# Volume per atom, maximum zone-centre phonon frequency without LO shift and minimum optical phonon frequency of crystals of space group Pm

The table lists the volume per atom, maximum zone-centre phonon frequency without LO shift and minimum optical phonon frequency of 13 crystals of space group Pm, calculated with PBE in the unnamed plane-wave code.

| crystal | volume per atom (Å³) | max. phonon at Γ, no LO shift (cm⁻¹) | min. optical phonon at Γ (cm⁻¹) |
|---|---|---|---|
| Si7SnC8 | 11.16 | 896 | 121 |
| Ni8Si7Ge | 12.41 | 393 | 97 |
| Mg3Zn4CdO8 | 12.77 | 577 | 64 |
| TaNb3N4 | 13.06 | 604 | 103 |
| ScGa2InN4 | 13.43 | 628 | 98 |
| Hf5GeN8 | 15.60 | 852 | 75 |
| TaNb3P4 | 17.23 | 424 | 71 |
| La2YAlO6 | 17.26 | 691 | 60 |
| AlGa2As2N | 18.80 | 527 | 61 |
| Si5GeP8 | 20.69 | 528 | -152 |
| Mg2ZnCdS4 | 23.06 | 344 | 56 |
| Si2GeSn | 24.86 | 438 | 42 |
| AlInBiAs | 31.12 | 303 | 30 |

A higher minimum optical phonon frequency usually goes with a smaller volume per atom in this set. Compare TaNb3N4 and Ni8Si7Ge. The minimum optical phonon frequency of TaNb3N4 is higher, 103 cm⁻¹ against 97 cm⁻¹, yet its volume per atom of 13.06 Å³ is larger than the 12.41 Å³ of Ni8Si7Ge. Another exception involves ScGa2InN4 and Mg3Zn4CdO8. ScGa2InN4 shows the higher minimum optical phonon frequency, 98 cm⁻¹ versus 64 cm⁻¹, but its volume per atom of 13.43 Å³ is larger than the 12.77 Å³ of Mg3Zn4CdO8. With PBE, volumes usually run slightly above measured values, so densities run slightly low. The table lists imaginary phonon frequencies as negative values. Any such value shows that the structure is unstable in the form given here.